**Table of bulk moduli for crystals that contain zirconium**

The bulk moduli of 10 crystals that contain zirconium were obtained from LDA calculations run in the unnamed plane-wave code, and the results are tabulated here. No calculation was needed for the mean atomic mass, which followed from the formula.

| crystal | structure | bulk modulus (GPa) | mean atomic mass (u) |
|---|---|---|---|
| ZrGeTe | P4/nmm | 104 | 97.2 |
| Zr2Si | I4/mcm | 139 | 70.2 |
| ZrAu2 | I4/mmm | 179 | 161.7 |
| ZrSnTe | P4/nmm | 99 | 112.5 |
| ZrN | P6_3/mmc | 279 | 52.6 |
| ZrIr2 | Fd-3m | 284 | 158.6 |
| ZrSiO | P4/nmm | 197 | 45.1 |
| ZrAl3 | Pm-3m | 114 | 43.0 |
| ZrS | Fm-3m | 157 | 61.6 |
| CaZrN2 | R-3m | 188 | 39.8 |

Of the crystals in the table, ZrIr2 had the highest bulk modulus, at 284 GPa, and ZrSnTe the lowest, at 99 GPa. In this set of crystals, the mean atomic mass gave no clear indication of the bulk modulus. ZrAu2 and ZrIr2 had nearly the same mean atomic mass, 161.7 u and 158.6 u, but clearly different bulk moduli, 179 GPa and 284 GPa.